Formation energy and maximum atomic spin moment of crystals that contain selenium

The formation energy and maximum atomic spin moment tabulated here were calculated for 13 crystals that contain selenium. The calculations used PBE+U and were run in VASP 6.6.1. Unlike the other columns, the mean atomic mass is taken from the formula rather than from the calculations.

```
crystal              formation energy (eV/atom)  mean atomic mass (u)  max. spin moment of an atom (μB)
Ni3SeO6 (P2_1/c)                         -1.122                  35.1                               1.8
EuCdGeSe4 (Ama2)                         -1.155                  93.3                               6.7
NiSeO3 (Pnma)                            -1.267                  37.1                               1.8
Fe3PbSeO8 (Fdd2)                         -1.294                  44.7                               4.2
Cr2CuSe2O10 (C2/m)                       -1.333                  32.4                               2.7
LiFeSe2O8 (C2/m)                         -1.428                  29.1                               4.3
K2Ni3Se4O12 (C2/m)                       -1.460                  36.3                               1.8
Li2Ni2SeO6 (C2/m)                        -1.561                  27.8                               1.8
CsGdZnSe3 (Cmcm)                         -1.649                  98.7                               6.9
Rb2FeSe2O6 (R-3m)                        -1.658                  43.7                               3.8
CsVSe2O6 (Cc)                            -1.795                  43.8                               1.9
Ba4Co6SeO16 (Fmm2)                       -1.940                  45.8                               2.9
Gd3AlSe2S4 (Cmc2_1)                      -2.037                  78.5                               6.9
```

Among the crystals that contain oxygen, 10 in all, the mean maximum atomic spin moment comes to 2.7 μB, whereas the other entries give a mean of 6.8 μB. As a rule, though not without exceptions, the crystals with a larger maximum atomic spin moment are also those with a higher mean atomic mass. One departure from the trend involves LiFeSe2O8 and CsVSe2O6. The maximum atomic spin moment is 4.3 μB for LiFeSe2O8 and 1.9 μB for CsVSe2O6, whereas the mean atomic mass is 29.1 u and 43.8 u respectively, so the mean atomic mass of LiFeSe2O8 is lower despite its larger maximum atomic spin moment.